The table below gives the ionisation energy, electron affinity and minimum direct gap of 7 films with (11-20) faces, calculated with PBE in CP2K. Before these calculations, the structures had been relaxed with PBEsol, which is not the method used for the values here.

| crystal | crystal structure | film | ionisation energy (eV) | electron affinity (eV) | minimum direct gap (eV) |
|---|---|---|---|---|---|
| AlBP2(11-20) | R3m | 5.3 Å | 4.60 | 3.957 | 0.9 |
| VAlC2(11-20) | R3m | 8.1 Å | 4.54 | 3.883 | 0.7 |
| CsBiF6(11-20) | R-3 | 8.0 Å | 9.70 | 6.521 | 3.2 |
| Na4TlBrCl4(11-20) | R-3m | 4.1 Å | 6.32 | 2.136 | 4.2 |
| Ge(11-20) | R-3 | 12.3 Å, H-capped | 4.24 | 3.946 | 0.5 |
| Ga3Sb2As(11-20) | P3m1 | 8.5 Å | 4.61 | 3.914 | 0.9 |
| GaIn2SbAs2(11-20) | P3m1 | 6.5 Å | 4.80 | 4.513 | 0.5 |

As a rule, the crystals with a higher ionisation energy also have a larger minimum direct gap, though the rule is not strict. GaIn2SbAs2(11-20) and AlBP2(11-20) run against this: GaIn2SbAs2(11-20) has the higher ionisation energy (4.80 eV against 4.60 eV), yet its minimum direct gap is smaller (0.5 eV against 0.9 eV).